### Calculated elastic constant C12 and elastic constant C33 for crystals of space group R3m that contain sulfur

For 10 crystals of space group R3m that contain sulfur, the elastic constant C12 and elastic constant C33 were calculated with MACE-MPA-0 in MACE 0.3.16, and the results are collected below. The column with the mean atomic mass comes from the formula of each crystal, not from the calculations.

\begin{tabular}{lrrr}
\hline
crystal & C12 (GPa) & C33 (GPa) & mean atomic mass (u) \\
\hline
Al2CS & 88.54 & 165.1 & 25 \\
Ga2CS & 58.19 & 138.8 & 46 \\
HgSnTeS & 53.44 & 65.7 & 120 \\
Zn4CdS5 & 50.02 & 127.4 & 53 \\
Mg3PbS4 & 45.64 & 82.9 & 51 \\
NaCu3SO & 39.97 & 62.1 & 44 \\
Cd7Se2S5 & 37.62 & 77.6 & 79 \\
In2CS & 32.08 & 27.4 & 68 \\
ZnSnSeS & 27.13 & 41.6 & 74 \\
ZnPbSeS & 27.07 & 57.4 & 96 \\
\hline
\end{tabular}

On the whole, the elastic constant C33 is higher where the elastic constant C12 is higher, although the rule is not strict. Not every pair fits, however. Compared with Mg3PbS4, HgSnTeS has the higher elastic constant C12, 53.44 GPa against 45.64 GPa, and still its elastic constant C33 of 65.7 GPa is lower than the 82.9 GPa of Mg3PbS4. Calculations like these cannot confirm that every one of these crystals is obtainable, and a number of them exist only on paper.